**Crystals that contain titanium: degree of spin polarisation near the Fermi level and Fermi velocity**

The degree of spin polarisation near the Fermi level and Fermi velocity given here for 11 crystals that contain titanium are computed values. They come from PBEsol calculations carried out with VASP.

```
crystal      structure  degree of spin polarisation (%)  mean Fermi velocity (×10⁵ m/s)
TiAu              Pmma                             8.27                            3.19
TiAlCoRh          Pmmm                            21.54                            2.90
TiCuPt    half-Heusler                            14.27                            2.78
TiNbCo2         P4/mmm                            17.21                            2.68
ScTiCu2         P4/mmm                            23.32                            2.38
TiIn         CsCl type                             4.53                            2.37
TiCrCN             R3m                            42.76                            2.32
SrTiO2             R3m                            12.11                            2.32
Ti3Co           P4/mmm                             4.99                            2.28
TiCuMo    half-Heusler                             6.21                            1.90
TiCu2Pd         P4/mmm                            20.15                            1.87
```

Knowing the degree of spin polarisation near the Fermi level of a crystal in this table does not help predict its Fermi velocity.